### Calculated minimum optical phonon frequency, density and shear modulus of crystals that contain tungsten

I calculated the minimum optical phonon frequency, density and shear modulus of 8 crystals that contain tungsten with PET-MAD-S 1.6, using UPET, and collect the results in the table below.

| crystal | structure | min. optical phonon at Γ (cm⁻¹) | density (g/cm³) | shear modulus (GPa) |
|---|---|---|---|---|
| TaWCN | Pmn2_1 | 140 | 15.159 | 193.65 |
| TaWSi3Ge | Cm | 143 | 10.127 | 142.28 |
| TaW7 | P-4m2 | 106 | 18.559 | 120.29 |
| Ti2WSiC2 | P6_3mc | 66 | 7.701 | 118.84 |
| PtWGe2 | Heusler | 127 | 14.468 | 70.40 |
| GaCuW2O8 | P2 | 90 | 8.131 | 50.12 |
| HfWSe4 | Pc | 48 | 8.509 | 36.24 |
| WSe3 | P6/mmm | -76 | 5.600 | 25.22 |

The calculated density is lowest for WSe3, with 5.600 g/cm³, and highest for TaW7, with 18.559 g/cm³. The density and the minimum optical phonon frequency broadly go together in this table. A higher density usually comes with a higher minimum optical phonon frequency. I find a departure from this tendency in TaW7 and TaWSi3Ge. The density is 18.559 g/cm³ for TaW7 and 10.127 g/cm³ for TaWSi3Ge, so it is higher for TaW7, yet the minimum optical phonon frequency of TaW7, 106 cm⁻¹, is lower than the 143 cm⁻¹ of TaWSi3Ge. I find a mean density of 14.615 g/cm³ for the 3 crystals that contain tantalum, and of 8.882 g/cm³ for the rest. The table reports imaginary phonon frequencies with a negative sign. As I interpret them, these frequencies mean that the structure is not stable in this form. Whether all of these crystals can be prepared is not addressed by calculations of this type, and several of them have so far been proposed only on paper.